We use CP2K to calculate, with PBEsol, the surface energy, band gap and ionisation energy of 9 films with (001) faces. The table collects the results.

| crystal | crystal structure | film | surface energy (J/m²) | band gap (eV) | ionisation energy (eV) |
|---|---|---|---|---|---|
| GeTe(001) | P4/nmm | 17.7 Å | 0.3 | 0.3 | 4.397 |
| NiWO4(001) | P2/c | 4.9 Å | 1.2 | 0.6 | 6.631 |
| LiInO2(001) | I4_1/amd | 7.0 Å | 0.9 | 0.9 | 5.349 |
| NbInO4(001) | P2/c | 10.3 Å | 1.3 | 2.7 | 6.796 |
| Ba2HfO4(001) | I4/mmm | 20.0 Å | 0.6 | 3.2 | 3.760 |
| SiO2(001) | P4_32_12 | 7.0 Å | 2.1 | 3.4 | 8.069 |
| TaAlO4(001) | C2/m | 12.3 Å | 0.9 | 3.9 | 7.032 |
| LaTaO4(001) | P2_1/c | 11.5 Å | 1.0 | 3.9 | 5.664 |
| HfO2(001) | rutile | 6.4 Å | 1.9 | 4.3 | 6.473 |

On the whole, the crystals with the higher ionisation energy also have the higher surface energy. TaAlO4(001) and HfO2(001) break the tendency. The ionisation energy is higher for TaAlO4(001) (7.032 eV, against 6.473 eV), while the surface energy is lower for TaAlO4(001) (0.9 J/m², against 1.9 J/m²). The ionisation energy is highest for SiO2(001) and lowest for Ba2HfO4(001): 8.069 eV against 3.760 eV.